The densities of states near the Fermi level of 6 crystals that contain nickel were calculated with PBEsol, using GPAW 26.7.0, and are collected in the table. All structures were first relaxed using PBE. The mean atomic mass is fixed by the formula and is not an output of the calculations.

```
crystal     structure  mean atomic mass (u)  DOS within 0.2 eV of the Fermi level (states/eV per atom)
NiPdPtRu3        Pmm2                 110.6                                                        1.5
SrZrNi4Si4       P4mm                  52.6                                                        0.6
AlNi2As        Pmn2_1                  54.8                                                        0.3
Al3Ni2Cu3       P-6m2                  48.6                                                        0.5
Ni5CuBi2         Amm2                  96.9                                                        1.0
Mn2Co3Ni3       P-4m2                  57.8                                                        1.4
```

On the whole, the mean atomic mass is higher where the density of states near the Fermi level is higher. Compare SrZrNi4Si4 with AlNi2As: the density of states near the Fermi level is 0.6 states/eV per atom and 0.3 states/eV per atom respectively, so SrZrNi4Si4 has the higher density of states near the Fermi level, yet its mean atomic mass is lower (52.6 u against 54.8 u).